Calculated change in volume per atom and distance to the site's neighbours of gallium-doped crystals

The table lists the change in volume per atom and distance to the site's neighbours of 17 gallium-doped crystals, calculated with LDA in the unnamed plane-wave code.

| crystal | crystal structure | defect | change in volume (%) | mean distance to neighbours (Å) |
|---|---|---|---|---|
| SrTiO3 | cubic perovskite | Ga-doped, cell of 40 atoms | −0.04 | 1.950 |
| TiO2 | P4_2/mnm | Ga-doped, cell of 24 atoms | −0.01 | 1.961 |
| Al2O3 | R-3c | Ga-doped, cell of 40 atoms | 0.83 | 1.961 |
| CoO | R-3m | Ga-doped, cell of 28 atoms | 1.75 | 1.970 |
| Sr3CdIrO6 | R-3c | Ga-doped, cell of 44 atoms | −0.12 | 2.014 |
| Si7Ge3 | Cm | Ga-doped, cell of 30 atoms | 0.37 | 2.370 |
| LiNiCu2 | P4/mmm | Ga-doped, cell of 32 atoms | 0.79 | 2.478 |
| CeIr2Si2 | P4/nmm | Ga-doped, cell of 30 atoms | 0.69 | 2.481 |
| NiPdSi | P-62m | Ga-doped, cell of 27 atoms | 0.62 | 2.495 |
| Ta2Si | Ibam | Ga-doped, −1% biaxial strain in the (100) plane, cell of 24 atoms | 0.32 | 2.596 |
| VZn3 | Cu3Au type | Ga-doped, cell of 32 atoms | 0.15 | 2.637 |
| ZnCdTeSe | R3m | Ga-doped, cell of 28 atoms | 1.33 | 2.653 |
| FeNiPt2 | P4/mmm | Ga-doped, cell of 32 atoms | 0.77 | 2.669 |
| WSiGe | Cmmm | Ga-doped, cell of 36 atoms | 0.38 | 2.671 |
| Zn3BeCd4Te8 | Pm | Ga-doped, cell of 32 atoms | 1.08 | 2.727 |
| MnPt3 | Cu3Au type | Ga-doped, cell of 32 atoms | 0.15 | 2.730 |
| In | fcc | Ga-doped, cell of 27 atoms | −1.02 | 3.209 |

Knowing the distance to the site's neighbours of a crystal in this table says little about its change in volume per atom. Across the table the distance to the site's neighbours ranges from 1.950 Å for Ga-doped SrTiO3 to 3.209 Å for Ga-doped In. Averaged over the 5 crystals that contain oxygen, the distance to the site's neighbours is 1.971 Å. For the rest it is 2.643 Å. Similar distances to the site's neighbours do not imply similar changes in volume per atom: Ga-doped VZn3 and Ga-doped ZnCdTeSe have distances to the site's neighbours of 2.637 Å and 2.653 Å but changes in volume per atom of 0.15 % and 1.33 %.